Table of minimum direct gaps, crystals that contain zinc

The table holds calculated minimum direct gaps of 9 crystals that contain zinc. Method: HSE06+D3(BJ). Program: VASP. These calculations start from structures relaxed with another method, r2SCAN. The mean atomic mass follows directly from the formula. It was not calculated.

```
crystal       structure  mean atomic mass (u)  minimum direct gap (eV)
NaZnAs     half-Heusler                 54.43                    0.703
ZnSe           wurtzite                 72.18                    2.491
ZnHgTeS            P3m1                106.41                    0.599
ZnPbO2           P2_1/m                 76.14                    2.971
ZnGeN2             R-3m                 41.51                    2.358
ZnCd5Se6           C2/m                 91.77                    0.886
ZnHgTeSe           P3m1                118.14                    0.608
MgZnSi2O6          C2/c                 24.18                    6.182
ZnCdO2             P3m1                 52.45                    1.472
```

The minimum direct gap is largest for MgZnSi2O6 (6.182 eV) and smallest for ZnHgTeS (0.599 eV). A larger minimum direct gap mostly goes with a lower mean atomic mass. ZnPbO2 does not follow this. Its minimum direct gap is larger than that of ZnCdO2, 2.971 eV against 1.472 eV. Yet its mean atomic mass is higher: 76.14 u against 52.45 u. The crystals that contain oxygen number 3. Their minimum direct gap is 3.542 eV on average, against 1.274 eV for the others.